## Table: effective electron mass, effective hole mass and volume per atom of crystals of space group P1

For 20 crystals of space group P1, we calculated the effective electron mass, effective hole mass and volume per atom with PBEsol, using VASP 6.6.1. The results are collected in the following table.

| crystal | electron mass (mₑ) | hole mass (mₑ) | volume per atom (Å³) |
|---|---|---|---|
| AlGa6InO12 | 0.237 | 3.6 | 10.8 |
| Mg4Hf2SiGeN8 | 0.321 | 2.6 | 12.6 |
| Mg3ZnSi2Ge2O12 | 0.386 | 2.4 | 10.6 |
| Mg4SiGe3N8 | 0.274 | 1.7 | 11.5 |
| YAl2Ga2InN6 | 0.226 | 1.3 | 12.5 |
| LiAg3C2O6 | 0.956 | 1.2 | 11.9 |
| Li6Sb2Se5S | 0.569 | 1.1 | 21.7 |
| Mg4SiGeSn2N8 | 0.230 | 0.7 | 12.5 |
| MgHgSi2S5O | 0.223 | 0.7 | 17.3 |
| Zn4SiGe3N8 | 0.221 | 0.6 | 11.1 |
| ScGa4In3N8 | 0.134 | 0.4 | 13.2 |
| YSc2InN4 | 0.285 | 0.4 | 12.4 |
| ZnGa2CdCu2S6 | 0.115 | 0.3 | 19.4 |
| MgZnCd2Te2S2 | 0.121 | 0.3 | 27.1 |
| ZnHgSnSe3S | 0.106 | 0.2 | 26.1 |
| Zn4Cd6TeSe3S6 | 0.100 | 0.2 | 24.2 |
| MgZnCd2Te3Se | 0.095 | 0.2 | 30.7 |
| Al5Ga3In4As6P6 | 0.131 | 0.2 | 23.1 |
| Al3Ga2InAs6 | 0.065 | 0.1 | 23.6 |
| Al2GaInSb4 | 0.041 | 0.1 | 30.4 |

The largest volume per atom in the table belongs to MgZnCd2Te3Se, with 30.7 Å³, and the smallest to Mg3ZnSi2Ge2O12, with 10.6 Å³. On the whole, a larger effective hole mass tends to come with a smaller volume per atom.

Mg4Hf2SiGeN8 and Zn4SiGe3N8 go against this tendency. With an effective hole mass of 2.6 mₑ, Mg4Hf2SiGeN8 is above Zn4SiGe3N8 (0.6 mₑ), while the volume per atom of Mg4Hf2SiGeN8, 12.6 Å³, is larger than that of Zn4SiGe3N8, 11.1 Å³. The mean volume per atom is 27.3 Å³ for the 3 crystals that contain tellurium and 16.5 Å³ for all others.